**Calculation of bulk modulus and minimum optical phonon frequency for crystals of space group P4/mmm that contain palladium**

The table lists the bulk modulus and minimum optical phonon frequency of 8 crystals of space group P4/mmm that contain palladium, as calculated at the HSE06 level with the unnamed code.

| crystal | bulk modulus (GPa) | min. optical phonon at Γ (cm⁻¹) |
|---|---|---|
| NiPd2Sn | 168 | 108.08 |
| Pd4SiGe | 159 | 93.49 |
| InAuPd2 | 147 | 97.46 |
| In4CoPd | 91 | 80.80 |
| In4NiPd | 89 | 79.79 |
| In4AuPd | 79 | 68.26 |
| Y3Zn2Pd | 69 | 71.29 |
| La2CuPd | 60 | 47.31 |

The minimum optical phonon frequency and the bulk modulus are found to rise together in most cases. InAuPd2 goes against this: its minimum optical phonon frequency is higher than that of Pd4SiGe (97.46 cm⁻¹ against 93.49 cm⁻¹), yet its bulk modulus is lower (147 GPa against 159 GPa). The minimum optical phonon frequency ranges from 47.31 cm⁻¹ for La2CuPd to 108.08 cm⁻¹ for NiPd2Sn.